**The volume per atom, band gap and density of crystals of space group I-4**

I ran optB86b-vdW calculations in VASP 6.6.1 for 7 crystals of space group I-4, and the table below gives the volume per atom, band gap and density that came out of them.

| crystal | volume per atom (Å³) | band gap (eV) | density (g/cm³) |
|---|---|---|---|
| LiAgB2Te4 | 23.73 | 1.440 | 5.658 |
| LiAgB2Se4 | 18.50 | 1.941 | 5.074 |
| LiAgB2S4 | 15.43 | 2.057 | 3.560 |
| LaYV2O8 | 12.62 | 2.747 | 5.020 |
| Al2GaInN4 | 11.94 | 2.045 | 5.120 |
| BAsO4 | 11.45 | 4.271 | 3.620 |
| LiAgB2O4 | 8.59 | 2.633 | 4.846 |

The band gap and the volume per atom broadly run against each other here, so that a larger band gap usually comes with a smaller volume per atom. Not every pair fits, though. LiAgB2S4 has a band gap of 2.057 eV and Al2GaInN4 one of 2.045 eV, so LiAgB2S4 is the one with the larger band gap, and still its volume per atom of 15.43 Å³ is larger than the 11.94 Å³ of Al2GaInN4. Among the crystals that contain oxygen, of which there are 3, the mean volume per atom comes to 10.89 Å³. The other crystals have a mean of 17.40 Å³.